This table contains 13 ruthenium-doped crystals together with their distance to the site's neighbours and change in volume per atom, each calculated with r2SCAN as implemented in VASP 6.6.1.

| crystal | crystal structure | defect | mean distance to neighbours (Å) | change in volume (%) |
|---|---|---|---|---|
| WSi2 | I4/mmm | Ru-doped, cell of 27 atoms | 2.626 | 1.3 |
| CoSb3 | Im-3 | Ru-doped, cell of 32 atoms | 2.591 | 1.3 |
| ZnO | zinc blende | Ru-doped, cell of 32 atoms | 2.115 | 2.0 |
| Nb | bcc | Ru-doped, cell of 32 atoms | 2.793 | -0.9 |
| FeW3 | Fm-3m | Ru-doped, cell of 32 atoms | 2.683 | -0.6 |
| LiGa2Ni | Heusler | Ru-doped, cell of 32 atoms | 2.581 | 1.4 |
| TiNbO4 | Pmma | Ru-doped, cell of 24 atoms | 2.063 | -4.3 |
| AuSn | NiAs type | Ru-doped, cell of 32 atoms | 2.746 | -1.7 |
| AlNi | CsCl type | Ru-doped, cell of 32 atoms | 2.520 | 1.0 |
| Al4RhIr | P4/mmm | Ru-doped, cell of 24 atoms | 2.587 | 0.0 |
| Si | diamond | Ru-doped, cell of 54 atoms | 2.321 | -0.2 |
| InSb | zinc blende | Ru-doped, cell of 32 atoms | 2.563 | -2.0 |
| Pt | hcp | Ru-doped, cell of 36 atoms | 2.764 | -0.4 |

The largest distance to the site's neighbours in the table is found for Ru-doped Nb, with 2.793 Å. The smallest distance to the site's neighbours is that of Ru-doped TiNbO4, with 2.063 Å. Within this table, the change in volume per atom cannot be inferred from the distance to the site's neighbours. The two show no clear trend.